For 9 crystals of space group R3m that contain carbon, the effective electron mass and lattice parameter a were calculated with LDA using VASP, and the results are collected below.

| crystal | electron mass (mₑ) | a (Å) |
|---|---|---|
| GeC | 0.36 | 3.225 |
| NbSbC2 | 0.40 | 3.376 |
| Al2CS | 0.32 | 3.413 |
| Si4GeC5 | 0.30 | 3.097 |
| TaSbC2 | 0.51 | 3.366 |
| SiSnC3 | 0.21 | 3.190 |
| Ga2CS | 0.31 | 3.442 |
| ZrSiC2 | 0.48 | 3.267 |
| SnC | 0.10 | 3.550 |

The effective electron mass is largest for TaSbC2, at 0.51 mₑ, and smallest for SnC, at 0.10 mₑ. Compared across the table, lattice parameter a and effective electron mass follow no evident pattern.